For 8 crystals that contain titanium, the following table gives the formation energy, density and volume per atom. These values come from calculations with MACE-MPA-0, carried out in MACE. While the other values are calculated, the mean atomic mass simply follows from the chemical formula of each crystal.

| crystal | formation energy (eV/atom) | density (g/cm³) | mean atomic mass (u) | volume per atom (Å³) |
|---|---|---|---|---|
| TiCo8W3 (P-4m2) | -0.0422 | 12.24 | 89.2 | 12.1 |
| Ti4Co7Ge6 (Im-3m) | -0.5134 | 7.67 | 61.2 | 13.2 |
| Sr2TiIrO6 (P4/mcc) | -2.5192 | 6.80 | 51.1 | 12.5 |
| Zr3TiN4 (I4/mmm) | -1.7034 | 6.71 | 47.2 | 11.7 |
| TiMoSnC (Pmm2) | 0.6805 | 6.58 | 68.6 | 17.3 |
| BaSrZrTiO6 (I-4) | -3.3080 | 5.53 | 46.0 | 13.8 |
| TiSi2GeO8 (P-1) | -2.5971 | 4.67 | 25.4 | 9.0 |
| TiSn3O8 (P3m1) | -1.8310 | 2.56 | 44.3 | 28.7 |

On the whole, the mean atomic mass and the formation energy rise together: where the mean atomic mass is higher, the formation energy is mostly higher too, with some exceptions. TiCo8W3 and TiMoSnC run against this tendency. TiCo8W3 has the higher mean atomic mass (89.2 u against 68.6 u), while its formation energy of -0.0422 eV/atom is lower than the 0.6805 eV/atom of TiMoSnC. The two ends of the table in formation energy are TiMoSnC, with 0.6805 eV/atom, and BaSrZrTiO6, with -3.3080 eV/atom, the former having the highest formation energy and the latter the lowest formation energy.